Crystals of space group I-42d, calculated lattice parameter a and density

This table holds calculated lattice parameter a and density for 9 crystals of space group I-42d. The method was HISS, and the program was the unnamed code.

```
crystal  a (Å)  density (g/cm³)
GeS2      5.65            3.160
AlCuS2    5.33            3.465
CdSiP2    5.66            4.010
LiGaSe2   5.85            4.227
MgGeSb2   6.40            4.573
ScCuTe2   6.25            4.906
InCuTe2   6.22            5.965
MgGeBi2   6.59            6.337
TlCuTe2   6.26            7.025
```

A larger lattice parameter a usually goes with a higher density in this table. Not all pairs follow the trend. MgGeSb2 has a larger lattice parameter a than InCuTe2 (6.40 Å vs. 6.22 Å). Its density is lower, though: 4.573 g/cm³ vs. 5.965 g/cm³.

ScCuTe2 and TlCuTe2 nearly match in lattice parameter a (6.25 Å, 6.26 Å). In density they are well apart (4.906 g/cm³, 7.025 g/cm³). The lattice parameter a spans from 5.33 Å for AlCuS2 to 6.59 Å for MgGeBi2.